Here we collect 8 crystals of four elements and their maximum zone-centre phonon frequency without LO shift, transverse speed of sound, minimum optical phonon frequency and Young's modulus. Every value was calculated with CHGNet 0.3.0, using the chgnet package.

| crystal | max. phonon at Γ, no LO shift (cm⁻¹) | transverse speed of sound (km/s) | min. optical phonon at Γ (cm⁻¹) | Young's modulus (GPa) |
|---|---|---|---|---|
| Sc2FeRuO6 (R3) | 482.0 | 2.609 | 138 | 94 |
| LaLu2AlO6 (Amm2) | 614.6 | 2.579 | 72 | 140 |
| LiTiWO5 (Amm2) | 680.4 | 2.235 | 47 | 74 |
| Na2MnFeF6 (C2/m) | 348.4 | 2.055 | 41 | 40 |
| BaCaMn2O6 (P4/mmm) | 396.1 | 2.121 | −97 | 67 |
| BaSnSO2 (P4/mmm) | 453.4 | 2.536 | −167 | 99 |
| NbGaSe2O2 (Cmmm) | 496.6 | 2.073 | −168 | 68 |
| SrTiFe2O6 (P4/mmm) | 723.2 | 3.779 | −332 | 192 |

SrTiFe2O6 comes out with the highest transverse speed of sound, at 3.779 km/s, while Na2MnFeF6 has the lowest transverse speed of sound, at 2.055 km/s. On the whole, the transverse speed of sound and the Young's modulus go up together: a higher transverse speed of sound tends to come with a higher Young's modulus. Sc2FeRuO6 and LaLu2AlO6 go the other way. Although the transverse speed of sound of Sc2FeRuO6 (2.609 km/s) is higher than that of LaLu2AlO6 (2.579 km/s), the Young's modulus of Sc2FeRuO6 (94 GPa) is lower than that of LaLu2AlO6 (140 GPa). A negative value in the phonon table marks an imaginary frequency, which means the structure is not stable in this form.